Calculated minimum direct gaps for crystals that contain silicon

Using the unnamed code with PBE0, we obtained the minimum direct gaps of 11 crystals that contain silicon, listed in the table below. All crystals entered the calculations in structures previously relaxed with PBEsol. No calculation was needed for the mean atomic mass, which follows from the formula.

<table>
<tr><th>crystal</th><th>minimum direct gap (eV)</th><th>mean atomic mass (u)</th></tr>
<tr><td>ZnSiN2 (R3m)</td><td>2.74</td><td>30.4</td></tr>
<tr><td>Si2Sn (I4_1/amd)</td><td>1.32</td><td>58.3</td></tr>
<tr><td>MgSiN2 (I-42d)</td><td>5.68</td><td>20.1</td></tr>
<tr><td>Si4PbC5 (I-4m2)</td><td>2.39</td><td>38.0</td></tr>
<tr><td>TiSiO4 (C2)</td><td>6.18</td><td>23.3</td></tr>
<tr><td>Si3SnC4 (P3m1)</td><td>4.32</td><td>31.4</td></tr>
<tr><td>YSc2GaSiO8 (Cm)</td><td>6.04</td><td>31.1</td></tr>
<tr><td>SiO2 (P2_13)</td><td>8.23</td><td>20.0</td></tr>
<tr><td>SiO2 (P4_12_12)</td><td>8.14</td><td>20.0</td></tr>
<tr><td>SiO2 (P6_222)</td><td>8.37</td><td>20.0</td></tr>
<tr><td>SiGeSn2O8 (P1)</td><td>5.04</td><td>38.8</td></tr>
</table>

Of all entries, SiO2 (P6_222) has the largest minimum direct gap, 8.37 eV, and Si2Sn the smallest, 1.32 eV. The minimum direct gap and the mean atomic mass tend to move in opposite directions. Where the minimum direct gap is larger, the mean atomic mass is mostly lower. SiGeSn2O8 and ZnSiN2 go against this tendency. SiGeSn2O8 has the larger minimum direct gap (5.04 eV against 2.74 eV), yet its mean atomic mass, 38.8 u, is higher than that of ZnSiN2, 30.4 u.